Crystals that contain niobium, with calculated densities of states near the Fermi level

For 7 crystals that contain niobium, the densities of states near the Fermi level were calculated with LDA in FLEUR MaX-R8.1 and collected in the table below. The crystal structures had been relaxed beforehand with r2SCAN+D3(BJ). The mean atomic mass was not a calculated result. It followed directly from the chemical formula.

```
crystal  structure  mean atomic mass (u)  DOS within 0.2 eV of the Fermi level (states/eV per atom)
TiNbS4       P-3m1                  44.8                                                       0.42
Nb2CS2        R-3m                  52.4                                                       0.32
NbSnS4       P-3m1                  56.6                                                       0.38
NbSnS4        C2/m                  56.6                                                       0.43
NbPtS4       P-3m1                  69.4                                                       0.39
NbSnSe4       C2/m                  87.9                                                       0.44
NbSnTe4       C2/m                 120.3                                                       0.44
```

The table showed a tendency for crystals of higher mean atomic mass to have a higher density of states near the Fermi level. Compared with TiNbS4, NbSnS4 (P-3m1) had a higher mean atomic mass, 56.6 u against 44.8 u, but a lower density of states near the Fermi level, 0.38 states/eV per atom against 0.42 states/eV per atom, contrary to the tendency. A mean density of states near the Fermi level of 0.42 states/eV per atom was found for the 4 crystals that contain tin, compared with 0.38 states/eV per atom for the remainder.